For 8 niobium-doped crystals, the substitution energy, distance to the site's neighbours and maximum gap near the Fermi level were calculated with r2SCAN+D3(BJ). The calculations were performed with the unnamed plane-wave code, and the results are collected in the table.

| crystal | crystal structure | defect | substitution energy (eV) | mean distance to neighbours (Å) | max. gap near the Fermi level (eV) |
|---|---|---|---|---|---|
| W2Se3S | P3m1 | Nb-doped, cell of 24 atoms | −1.13 | 2.51 | 0.84 |
| Ge3N4 | P31c | Nb-doped, cell of 28 atoms | −0.04 | 1.97 | 2.24 |
| LiTaO3 | R3c | Nb-doped, cell of 40 atoms | 3.52 | 2.18 | 2.82 |
| GeO2 | P4_12_12 | Nb-doped, cell of 24 atoms | −1.02 | 1.87 | 4.25 |
| YTaO4 | C2/c | Nb-doped, cell of 24 atoms | 0.58 | 1.89 | 4.26 |
| HfTiO4 | I-4m2 | Nb-doped, cell of 30 atoms | 1.50 | 2.00 | 2.96 |
| ZrTiS4 | P-3m1 | Nb-doped, cell of 24 atoms | 1.87 | 2.47 | 0.21 |
| SiS2 | CdI2 type | Nb-doped, cell of 27 atoms | −0.31 | 2.45 | 0.89 |

In general, a larger distance to the site's neighbours is accompanied by a smaller maximum gap near the Fermi level. An exception to this trend is Nb-doped W2Se3S: its distance to the site's neighbours is larger than that of Nb-doped ZrTiS4 (2.51 Å vs 2.47 Å), yet its maximum gap near the Fermi level is larger (0.84 eV vs 0.21 eV).